## The Fermi velocity and density of states near the Fermi level of crystals with the Heusler structure

For 10 crystals with the Heusler structure, the Fermi velocity and density of states near the Fermi level were calculated with PBE+SOC, using Elk, and are given in the following table. A note on structures. These were relaxed with PBEsol before the calculations here. The mean atomic mass is listed for reference. It was not computed. It is fixed by the formula.

```
crystal	mean atomic mass (u)	mean Fermi velocity (×10⁵ m/s)	DOS within 0.2 eV of the Fermi level (states/eV per atom)
AlRu2Mo	81.27	2.5	0.90
TiAlRu2	69.25	3.3	0.87
LiY2Ru	71.46	4.5	0.63
LiIn2Ru	84.41	6.4	0.49
LiRuPb2	130.60	4.6	0.48
LiGa2Ru	61.86	7.1	0.41
MnAlAu2	118.97	7.2	0.39
LuInAu2	170.93	8.8	0.39
LuInAg2	126.38	7.6	0.33
LuInCu2	104.22	7.1	0.33
```

In this table, 3 crystals contain aluminium. Their mean density of states near the Fermi level is 0.72 states/eV per atom. The remaining crystals average 0.44 states/eV per atom. The Fermi velocity and the density of states near the Fermi level tend to move in opposite directions in this table. A crystal with a higher Fermi velocity will most often have a lower density of states near the Fermi level. A few may break the pattern. Not every pair follows the trend. For LuInAu2 the Fermi velocity is 8.8 ×10⁵ m/s and the density of states near the Fermi level is 0.39 states/eV per atom. For LuInCu2 they are 7.1 ×10⁵ m/s and 0.33 states/eV per atom. So LuInAu2 has the higher Fermi velocity, but its density of states near the Fermi level is higher.